# Crystals that contain lithium and their calculated net spin moment per atom, volume per atom and band gap

The net spin moment per atom, volume per atom and band gap of 10 crystals that contain lithium were calculated with PBE, using VASP 6.6.1, and are collected in the table.

| crystal | net moment per atom (μB) | volume per atom (Å³) | band gap (eV) |
|---|---|---|---|
| Li2V3MnO8 (R3m) | 0.57 | 10.255 | 0.290 |
| Li2FeOsN6 (R-3) | 0.00 | 9.638 | 0.000 |
| Li4MnF7 (F-43m) | 0.33 | 12.260 | 0.000 |
| LiNbMnO4 (P4_322) | 0.71 | 11.761 | 1.182 |
| LiNd2AgSb4 (P-4m2) | 0.79 | 25.722 | 0.000 |
| NaLiMn2S4 (Pm) | 1.00 | 21.832 | 0.000 |
| LiMnF3 (P6_322) | 1.00 | 11.244 | 2.355 |
| LiFePO4 (Fdd2) | 0.57 | 10.628 | 0.210 |
| NaLi2CrF6 (Fm-3m) | 0.30 | 13.424 | 2.410 |
| LiFeAs2O7 (C2) | 0.45 | 12.187 | 0.654 |

The table reveals no consistent connection between volume per atom and band gap. For the 3 crystals that contain fluorine, the band gap averages 1.588 eV. The other crystals average 0.334 eV. PBE usually underestimates band gaps relative to measurement.